# Formation energy and mean nearest-neighbour distance calculated for crystals that contain indium

The following table contains calculated values of formation energy and mean nearest-neighbour distance for 14 crystals that contain indium. The calculations were carried out in UPET with PET-OMat-S+D3(BJ). Unlike the other values, the mean atomic mass is not a calculated result. It is taken from the formula.

\begin{tabular}{lrrr}
\hline
crystal & formation energy (eV/atom) & mean atomic mass (u) & mean nearest-neighbour distance (Å) \\
\hline
Al3Ga2InP6 (Cm) & -0.45 & 43.42 & 2.368 \\
LiInC (half-Heusler) & 0.35 & 44.59 & 2.321 \\
ScGaIn2N4 (R3m) & -0.48 & 50.04 & 2.243 \\
InCuCl4 (R-3m) & -0.89 & 53.36 & 2.241 \\
AlGa2In2P5 (C2) & -0.34 & 55.09 & 2.404 \\
CuInS2 (I-42d) & -0.55 & 60.62 & 2.341 \\
InCuP2Se6 (P-31c) & -0.19 & 71.41 & 2.313 \\
GaInAsP (R3m) & -0.24 & 72.61 & 2.430 \\
In5As2P3 (R3m) & -0.17 & 81.69 & 2.570 \\
In3As2P (P3m1) & -0.17 & 87.55 & 2.599 \\
InSe (C2/m) & -0.49 & 96.90 & 2.680 \\
In4TeSe2S (P3m1) & -0.44 & 97.11 & 2.682 \\
In4Se3 (Pnnm) & -0.42 & 99.46 & 2.731 \\
GaInTe2 (P-3m1) & -0.28 & 109.94 & 2.701 \\
\hline
\end{tabular}

The largest mean nearest-neighbour distance in the table is found for In4Se3 (2.731 Å), and the smallest mean nearest-neighbour distance for InCuCl4 (2.241 Å). When the crystals are compared in pairs, the one with the larger mean nearest-neighbour distance usually also has the higher mean atomic mass. An exception to this tendency is formed by Al3Ga2InP6 and InCuCl4. The mean nearest-neighbour distance of Al3Ga2InP6 is larger (2.368 Å against 2.241 Å), yet its mean atomic mass (43.42 u) is lower than that of InCuCl4 (53.36 u). A further exception is found for AlGa2In2P5 and InCuP2Se6. The larger mean nearest-neighbour distance is held by AlGa2In2P5 (2.404 Å against 2.313 Å), yet its mean atomic mass is lower: 55.09 u compared with 71.41 u for InCuP2Se6. LiInC and InCuP2Se6 have nearly the same mean nearest-neighbour distance, 2.321 Å and 2.313 Å, but clearly different values of mean atomic mass: 44.59 u for LiInC and 71.41 u for InCuP2Se6.